For 9 crystals of three elements, we calculated density of states near the Fermi level, volume per atom and density with PBE in SIESTA. The results are in the table. The mean atomic mass was not computed. It is taken from each formula.

```
crystal            DOS within 0.2 eV of the Fermi level (states/eV per atom)  volume per atom (Å³)  density (g/cm³)  mean atomic mass (u)
SrSi2Sn2 (P-3m1)                                                       0.259                  27.7             4.58                  76.2
SrCu2Ge2 (I4/mmm)                                                      0.323                  19.0             6.28                  72.0
Cu2SnBi (P-6m2)                                                        0.400                  20.9             9.04                 113.7
TaSbS5 (I4mm)                                                          0.449                  34.9             3.15                  66.1
HfTaC2 (P-6m2)                                                         0.533                  11.9            13.42                  95.9
NiCu2Ag (P2/m)                                                         0.549                  13.2             9.22                  73.4
W2MoN3 (P-6m2)                                                         0.556                  10.4            13.46                  84.3
TiGaRu2 (P4/mmm)                                                       0.635                  14.3             9.29                  79.9
Cu3CS (Pmmm)                                                           0.693                  12.9             6.05                  46.9
```

A higher density of states near the Fermi level tends to go with a smaller volume per atom. TiGaRu2 is an exception. Its density of states near the Fermi level is higher than that of HfTaC2 (0.635 states/eV per atom against 0.533 states/eV per atom), but its volume per atom is larger (14.3 Å³ against 11.9 Å³). TaSbS5 and SrCu2Ge2 break the trend too. The density of states near the Fermi level is 0.449 states/eV per atom for TaSbS5 and 0.323 states/eV per atom for SrCu2Ge2, so it is higher for TaSbS5. The volume per atom is 34.9 Å³ for TaSbS5 and 19.0 Å³ for SrCu2Ge2, so TaSbS5's volume per atom is larger.